The isotopically pure lattice thermal conductivity at 300 K, volume per atom and density of crystals of space group P-43m from calculation

Each row of the table is one of 10 crystals of space group P-43m. The columns give the isotopically pure lattice thermal conductivity at 300 K, volume per atom and density. All entries were obtained with PBEsol in GPAW 26.7.0.

\begin{tabular}{lrrr}
\hline
crystal & lattice thermal conductivity at 300 K, single isotopes (W/(m K)) & volume per atom (Å³) & density (g/cm³) \\
\hline
NbCu3Se4 & 6.35 & 22.0 & 5.7 \\
AlGa3Sb4 & 31.24 & 28.7 & 5.2 \\
GaB3As4 & 70.74 & 15.8 & 5.3 \\
AlB3As4 & 105.08 & 15.9 & 4.7 \\
Be4Te3Se & 70.78 & 20.7 & 5.0 \\
VCu3Se4 & 7.50 & 21.1 & 5.5 \\
ZnBe3Se4 & 33.42 & 18.3 & 4.6 \\
TaCu3Se4 & 6.14 & 22.1 & 6.5 \\
Be4TeSe3 & 83.69 & 18.2 & 4.6 \\
Ga3BAs4 & 29.87 & 20.4 & 5.3 \\
\hline
\end{tabular}

AlB3As4 has the highest isotopically pure lattice thermal conductivity at 300 K of the table, 105.08 W/(m K). TaCu3Se4 has the lowest, 6.14 W/(m K). The isotopically pure lattice thermal conductivity at 300 K and the density tend to move in opposite directions. This holds for most entries. Be4Te3Se does not fit this pattern when set beside ZnBe3Se4. Its isotopically pure lattice thermal conductivity at 300 K is higher, 70.78 W/(m K) against 33.42 W/(m K). Its density is higher, 5.0 g/cm³ against 4.6 g/cm³.